Calculated density and volume per atom of crystals of space group I4/mmm

I calculated the density and volume per atom of 8 crystals of space group I4/mmm with PBE, running VASP, and set out the values in the table below. Note that only the mean atomic mass is not calculated here: it is determined by the formula. With PBE, one should expect volumes slightly above the measured values and densities slightly below them.

| crystal | density (g/cm³) | mean atomic mass (u) | volume per atom (Å³) |
|---|---|---|---|
| Rb3Sr | 1.8 | 86.01 | 80.7 |
| NaAl2O3 | 3.0 | 20.83 | 11.6 |
| Si4Ge | 3.9 | 36.99 | 15.6 |
| CoC2 | 5.4 | 27.65 | 8.5 |
| Ga3As | 6.1 | 71.02 | 19.5 |
| Zr3Ti | 6.1 | 80.38 | 21.7 |
| BiAs2O2 | 6.6 | 78.16 | 19.7 |
| HfH2 | 11.4 | 60.17 | 8.7 |

Of the crystals in the table, Rb3Sr has the largest volume per atom, 80.7 Å³, and CoC2 the smallest, 8.5 Å³. There is a tendency, though not a strict one, for the volume per atom to increase with the mean atomic mass. Consider CoC2 and NaAl2O3. The mean atomic mass is 27.65 u for CoC2 and 20.83 u for NaAl2O3, so CoC2 has the higher mean atomic mass. Its volume per atom, however, is smaller: 8.5 Å³, as against 11.6 Å³.